## Crystals that contain hafnium: volume per atom and c-axis product of resistivity and mean free path

Using PBE in VASP 6.6.1, we calculated the volume per atom and c-axis product of resistivity and mean free path of 15 crystals that contain hafnium, and the results are listed below. Unlike the other columns, the mean atomic mass comes straight from the formula rather than from the calculations.

| crystal | structure | volume per atom (Å³) | c-axis product of resistivity and mean free path (×10⁻¹⁶ Ω m²) | mean atomic mass (u) |
|---|---|---|---|---|
| HfTiSnN3 | P3m1 | 13.6 | 1449.40 | 65 |
| ZrHf2C3 | I4/mmm | 12.7 | 31.27 | 81 |
| Zr2HfC3 | P-3m1 | 12.9 | 29.77 | 66 |
| ZrHf2C2N | P3m1 | 12.4 | 23.45 | 81 |
| Hf2TiC2N | P3m1 | 11.6 | 21.32 | 74 |
| ZrHf | P-6m2 | 22.9 | 17.98 | 135 |
| HfAl3 | I4/mmm | 17.2 | 15.86 | 65 |
| ZrHf | P-3m1 | 22.9 | 13.94 | 135 |
| Hf2CN | R-3m | 12.1 | 10.93 | 96 |
| HfTiCN | P4/mmm | 11.1 | 9.87 | 63 |
| HfNbC2 | R-3m | 11.8 | 9.84 | 74 |
| Hf2NbN3 | P-3m1 | 11.4 | 9.83 | 82 |
| HfNi2Si2 | I4/mmm | 13.6 | 7.37 | 70 |
| HfGa2 | P6/mmm | 17.5 | 6.85 | 106 |
| ZrHfN2 | P4/mmm | 11.9 | 6.68 | 74 |

The largest c-axis product of resistivity and mean free path in the table belongs to HfTiSnN3 (1449.40 ×10⁻¹⁶ Ω m²). The smallest c-axis product of resistivity and mean free path belongs to ZrHfN2 (6.68 ×10⁻¹⁶ Ω m²). For these crystals, volume per atom and c-axis product of resistivity and mean free path do not follow each other in any clear way. A mean c-axis product of resistivity and mean free path of 493.53 ×10⁻¹⁶ Ω m² applies to the 3 crystals that contain titanium, against 15.31 ×10⁻¹⁶ Ω m² for all other entries.